For 16 crystals that contain zirconium, I calculated the density and volume per atom with rev-vdW-DF2 as implemented in CP2K 2026.2. The results are collected in the following table. The mean atomic mass in the table is not a result of the calculations but follows directly from the chemical formula.

| crystal | structure | density (g/cm³) | volume per atom (Å³) | mean atomic mass (u) |
|---|---|---|---|---|
| ZrHfCl8 | P-1 | 3.4 | 26.87 | 55 |
| ZrSeS | R3m | 4.6 | 24.31 | 67 |
| Zr2HfSnS8 | P2/m | 4.5 | 22.46 | 61 |
| ZrS2 | CdI2 type | 3.8 | 22.41 | 52 |
| Zr3SnS8 | Imm2 | 4.0 | 22.26 | 54 |
| ZrHfS4 | C2/m | 5.0 | 22.18 | 66 |
| ZrHfS4 | P2/m | 5.0 | 21.81 | 66 |
| ZrAg | P4/nmm | 8.3 | 20.02 | 100 |
| ZrSiO4 | Pmc2_1 | 2.9 | 17.48 | 31 |
| Zr2N | rutile | 6.7 | 16.23 | 65 |
| ZrRuP | P-62m | 8.0 | 15.38 | 74 |
| ZrHf4C4N | Imm2 | 11.6 | 12.37 | 87 |
| ZrHf4CN4 | Imm2 | 12.3 | 11.82 | 87 |
| ZrO2 | P4_2/nmc | 6.0 | 11.44 | 41 |
| ZrHfO4 | Pmmn | 8.3 | 11.11 | 56 |
| ZrSiO4 | I4_1/a | 5.1 | 9.97 | 31 |

ZrHfCl8 has the largest volume per atom in the table, at 26.87 Å³, while the smallest volume per atom, 9.97 Å³, belongs to ZrSiO4 (I4_1/a). There is a general tendency for the volume per atom to be smaller when the density is higher. The tendency does not hold for ZrSeS and ZrSiO4 (Pmc2_1). The density of ZrSeS is higher (4.6 g/cm³, against 2.9 g/cm³ for ZrSiO4 (Pmc2_1)). Its volume per atom is larger (24.31 Å³, against 17.48 Å³). The higher density of ZrSeS compared with ZrSiO4 (Pmc2_1) comes from its mean atomic mass, 67 u against 31 u. This outweighs its larger volume per atom. The density of ZrHfS4 (P2/m) (5.0 g/cm³) is close to that of ZrSiO4 (I4_1/a) (5.1 g/cm³), whereas the volume per atom is 21.81 Å³ for ZrHfS4 (P2/m) and 9.97 Å³ for ZrSiO4 (I4_1/a).